**Summary of computed effective electron mass, effective hole mass and density for crystals of three elements**

For 8 crystals of three elements, the effective electron mass, effective hole mass and density were calculated with PBEsol using Quantum ESPRESSO 7.5. The results are given in the table below.

| crystal | structure | electron mass (mₑ) | hole mass (mₑ) | density (g/cm³) |
|---|---|---|---|---|
| Cs3RbH4 | Pm-3m | 0.473 | 0.6 | 3.425 |
| Zn2HgS3 | I-4m2 | 0.106 | 0.2 | 5.613 |
| AlInS3 | R-3c | 0.125 | 0.3 | 4.151 |
| Ga4InP5 | R3m | 0.134 | 0.2 | 4.309 |
| Si3SnO8 | C2/m | 0.361 | 1.3 | 5.157 |
| K3SeF | Pm-3m | 0.286 | 0.8 | 2.759 |
| NaCaBr3 | cubic perovskite | 0.412 | 1.3 | 2.899 |
| AgIO3 | P6_3 | 0.910 | 2.7 | 5.804 |

A comparison of the density with the effective hole mass revealed no systematic connection for these crystals. The highest density in the set belonged to AgIO3, at 5.804 g/cm³, while K3SeF had the lowest density, at 2.759 g/cm³.